## Results for crystals that contain tin, density, volume per atom and formation energy

For 9 crystals that contain tin, I calculated density, volume per atom and formation energy with SevenNet-0+D3(BJ) in SevenNet, and the table collects them.

```
crystal,density (g/cm³),volume per atom (Å³),formation energy (eV/atom)
SnCl4 (P2/c),3.2,26.904,-1.1236
SnO2 (P6_222),3.6,22.964,-1.2855
HfSnCl8 (P2),3.6,26.525,-1.5751
Ca2HfSnO6 (P4/mmm),5.9,13.406,-2.8103
SnO2 (I4_1/amd),6.0,13.996,-1.7083
GeSnO4 (Pmmm),6.4,11.064,-1.7112
GeSnO4 (Pmn2_1),6.4,10.963,-1.7456
Zn2Cd3Sn3O8 (C2),6.5,15.232,-1.1854
Hf2GeSnO8 (Cmm2),8.0,11.763,-2.6544
```

For SnCl4 the density is 3.2 g/cm³, the lowest in the set, whereas Hf2GeSnO8 reaches 8.0 g/cm³, the highest. By and large, the density is lower for crystals whose volume per atom is larger. An exception shows up with Zn2Cd3Sn3O8, whose volume per atom of 15.232 Å³ is larger than that of Ca2HfSnO6 (13.406 Å³). Its density, 6.5 g/cm³, is nonetheless higher than the 5.9 g/cm³ of Ca2HfSnO6. Density is mean atomic mass over volume per atom. For Zn2Cd3Sn3O8 the mass is 59.5 u, for Ca2HfSnO6 it is 47.3 u, and this gap is large enough that Zn2Cd3Sn3O8 is the denser crystal despite its larger volume per atom. The 3 crystals that contain germanium have a mean density of 6.9 g/cm³, the others one of 4.8 g/cm³.